Crystals of space group C2/m that contain platinum: calculated density, volume per atom and lattice parameter b

We calculated the density, volume per atom and lattice parameter b of 9 crystals of space group C2/m that contain platinum using MEAM as implemented in LAMMPS, and the results are collected in the following table.

| crystal | density (g/cm³) | volume per atom (Å³) | b (Å) |
|---|---|---|---|
| NiPt | 16.2 | 13.03 | 2.67 |
| CuPt | 15.8 | 13.60 | 3.81 |
| CoPt | 15.6 | 13.49 | 2.69 |
| Ni4Pt3 | 15.2 | 12.83 | 2.65 |
| Cu3Pt | 12.5 | 12.77 | 2.64 |
| Ni5Pt | 11.5 | 11.74 | 2.54 |
| Cu5Pt | 11.4 | 12.46 | 2.62 |
| Ni6Pt | 11.2 | 11.60 | 2.53 |
| Cu6Pt | 11.1 | 12.36 | 2.61 |

The largest volume per atom in the table is found for CuPt, at 13.60 Å³, and the smallest for Ni6Pt, at 11.60 Å³. The ranking by volume per atom reproduces the ranking by lattice parameter b for every crystal in the table. Averaged over the 4 crystals that contain nickel, the volume per atom is 12.30 Å³, compared with 12.94 Å³ for the others.